## The density and volume per atom of crystals of three elements

We look at the density and volume per atom of 14 crystals of three elements. The numbers are calculated, not measured. The method is PET-OMat-S, and the program is UPET. Note the difference in origin: the mean atomic mass is set by the formula, while the other values are calculated.

| crystal | mean atomic mass (u) | density (g/cm³) | volume per atom (Å³) |
|---|---|---|---|
| NiPd2Pt (Pmm2) | 116.7 | 13.49 | 14.4 |
| Ta3Si4Ge2 (C222) | 88.9 | 9.66 | 15.3 |
| Al2NiPt (P2_1) | 76.9 | 9.35 | 13.7 |
| Ta3Mo5Si8 (Pmm2) | 78.0 | 8.44 | 15.3 |
| MnNiGe (Pnma) | 62.1 | 7.90 | 13.0 |
| Ti2NbN3 (Immm) | 38.4 | 6.32 | 10.1 |
| TiGaO3 (R3c) | 33.1 | 5.17 | 10.6 |
| AlGaO3 (R-3c) | 28.9 | 5.05 | 9.5 |
| AlGaSe3 (Imma) | 66.7 | 4.97 | 22.3 |
| MgZnTe2 (Pmc2_1) | 86.2 | 4.46 | 32.1 |
| Ga4P3N (P-43m) | 48.2 | 4.38 | 18.3 |
| Zn5CdS6 (P3m1) | 52.6 | 4.14 | 21.1 |
| FePO4 (Pnma) | 25.1 | 3.65 | 11.4 |
| LiMg14Ga (Amm2) | 26.1 | 1.97 | 21.9 |

A higher density usually means a higher mean atomic mass in this table. The link is a tendency, not an exact one. MnNiGe and MgZnTe2 do not fit the tendency. MnNiGe has a higher density (7.90 g/cm³, against 4.46 g/cm³ for MgZnTe2). Its mean atomic mass is lower all the same (62.1 u, against 86.2 u). MgZnTe2 is less dense than MnNiGe, even with heavier atoms. The explanation lies in how much room they take. In MgZnTe2, each atom occupies 32.1 Å³. In MnNiGe, each occupies 13.0 Å³. With density set by mass over volume per atom, this is the full reason. The range of the density runs from 1.97 g/cm³ for LiMg14Ga to 13.49 g/cm³ for NiPd2Pt. The density of MgZnTe2 is 4.46 g/cm³, and that of Ga4P3N is 4.38 g/cm³. These are close. The mean atomic mass is not: 86.2 u for MgZnTe2, 48.2 u for Ga4P3N. Among the crystals that contain nickel, 3 in all, the mean density is 10.25 g/cm³. Among the remaining ones it is 5.29 g/cm³.